**A table of density and mean nearest-neighbour distance for crystals of three elements**

The following table gives 7 crystals of three elements together with their density and mean nearest-neighbour distance, as obtained from PBEsol calculations run in SIESTA. Do not mistake the mean atomic mass for a computed property, because it comes straight from the formula of each crystal.

```
crystal   structure  density (g/cm³)  mean atomic mass (u)  mean nearest-neighbour distance (Å)
NiAuSn2        P3m1            10.48                123.27                                2.609
AlBiO3          R3m             8.58                 56.79                                1.971
InAgO          Cmme             7.42                 79.56                                2.174
MgCd2Te3       P3m1             5.11                105.32                                2.808
Ti3Si3C5         Cm             4.26                 26.17                                1.914
GaSbP2        P-4m2             4.24                 63.36                                2.465
Ti4FeS8        C2/m             4.01                 38.75                                2.318
```

If you sort the table by mean nearest-neighbour distance, you will find that a larger mean nearest-neighbour distance generally means a higher mean atomic mass. Not every pair follows this pattern. Compare MgCd2Te3 and NiAuSn2: MgCd2Te3 has the larger mean nearest-neighbour distance, 2.808 Å to 2.609 Å, and still its mean atomic mass, 105.32 u, is lower than the 123.27 u of NiAuSn2. Of all the crystals in the table, MgCd2Te3 has the largest mean nearest-neighbour distance, at 2.808 Å, and Ti3Si3C5 the smallest mean nearest-neighbour distance, at 1.914 Å.